# The volume per atom, band gap and effective electron mass of crystals of four elements

The table below lists the volume per atom, band gap and effective electron mass of 12 crystals of four elements, calculated with MS2 in VASP.

| crystal | volume per atom (Å³) | band gap (eV) | electron mass (mₑ) |
|---|---|---|---|
| MgHgTeSe (Pmm2) | 30.66 | 0.716 | 0.1 |
| Al3Ga2Sb4As (Imm2) | 27.68 | 0.869 | 0.1 |
| Al3InSbP3 (Pmm2) | 23.70 | 1.180 | 0.3 |
| Y2GaInN4 (I-4m2) | 13.01 | 1.650 | 0.2 |
| KLiNb2O6 (R32) | 11.96 | 2.137 | 0.5 |
| TiSnPb2O6 (Fm-3m) | 12.73 | 2.699 | 0.3 |
| Sc2AlBiO6 (R3) | 11.57 | 2.784 | 0.8 |
| LaLuMgO4 (I4mm) | 12.43 | 3.119 | 0.5 |
| Ba2ZrHfO6 (Fm-3m) | 14.58 | 3.630 | 0.5 |
| KAs4ClO6 (P6/mmm) | 18.01 | 3.664 | 0.4 |
| Lu2YSc3O9 (P3m1) | 11.99 | 3.761 | 1.4 |
| K3NaSe2O6 (P-3) | 17.33 | 4.690 | 1.3 |

The volume per atom ranges from 11.57 Å³ for Sc2AlBiO6 to 30.66 Å³ for MgHgTeSe. In most cases, a larger volume per atom is accompanied by a smaller effective electron mass.

The tendency does not hold for KAs4ClO6 and Y2GaInN4. The volume per atom is 18.01 Å³ for KAs4ClO6 and 13.01 Å³ for Y2GaInN4, but the effective electron mass of KAs4ClO6, 0.4 mₑ, is larger than the 0.2 mₑ of Y2GaInN4. Separating the 8 crystals that contain oxygen from the remainder gives mean values of the volume per atom of 13.82 Å³ and 23.76 Å³, respectively.